Computed density of states near the Fermi level and density for crystals that contain tantalum

The 12 crystals that contain tantalum in the table below were calculated with r2SCAN in the unnamed plane-wave code, and for each we give the density of states near the Fermi level and density.

```
crystal,structure,DOS within 0.2 eV of the Fermi level (states/eV per atom),density (g/cm³)
Ta2Nb,CdI2 type,1.25,13.95
TaW,Cmmm,0.73,18.05
Ta2CuRu,Cmmm,0.64,14.29
TaMoO4,Cmmm,0.57,8.28
HfTi2TaSi4,Pmmm,0.53,7.60
Ta3PtSi4,Pm,0.47,11.57
Ta2NbVC4,P4/mmm,0.44,10.73
ZrTa2N3,I4/mmm,0.36,12.36
Ta2WN3,Amm2,0.35,15.40
TiTaNbC3,P3m1,0.31,9.12
TaWTe8,P422,0.30,7.66
Ta2C,Pnnm,0.24,15.03
```

In this table, the density of states near the Fermi level shows no clear dependence on the density. The density is highest for TaW (18.05 g/cm³) and lowest for HfTi2TaSi4 (7.60 g/cm³).

It should be kept in mind that calculations like these do not show whether each of these crystals can be made, and some have so far existed only on paper.